# Mean nearest-neighbour distance and effective electron mass in crystals that contain fluorine, calculated values

The table lists the mean nearest-neighbour distance and effective electron mass of 10 crystals that contain fluorine, calculated with PBE+D4 in CP2K. Mean atomic masses come from the chemical formulas, not from the calculations.

| crystal | mean atomic mass (u) | mean nearest-neighbour distance (Å) | electron mass (mₑ) |
|---|---|---|---|
| SrZnAsF (P4/nmm) | 61.73 | 2.5353 | 0.221 |
| SrZnPF (P4/nmm) | 50.74 | 2.4810 | 0.247 |
| SrZnNF (P4/nmm) | 46.50 | 2.2963 | 0.283 |
| Na4SrTe2F2 (P4/mmm) | 52.53 | 2.6338 | 0.382 |
| Na4SrSe2F2 (P4/mmm) | 41.72 | 2.5265 | 0.421 |
| RbF (rock salt) | 52.23 | 2.8618 | 0.475 |
| RbKMg2F6 (Fm-3m) | 28.72 | 2.2226 | 0.488 |
| Rb4SrMgZn2F12 (I4/mmm) | 40.63 | 2.2393 | 0.569 |
| K4LiAlF8 (C2/m) | 24.45 | 2.1117 | 0.612 |
| K4LiInF8 (C2/m) | 30.72 | 2.2466 | 0.911 |

A larger effective electron mass mostly goes with a lower mean atomic mass. Na4SrTe2F2 runs against this: its effective electron mass is larger than that of SrZnPF (0.382 mₑ against 0.247 mₑ), yet its mean atomic mass is higher (52.53 u against 50.74 u).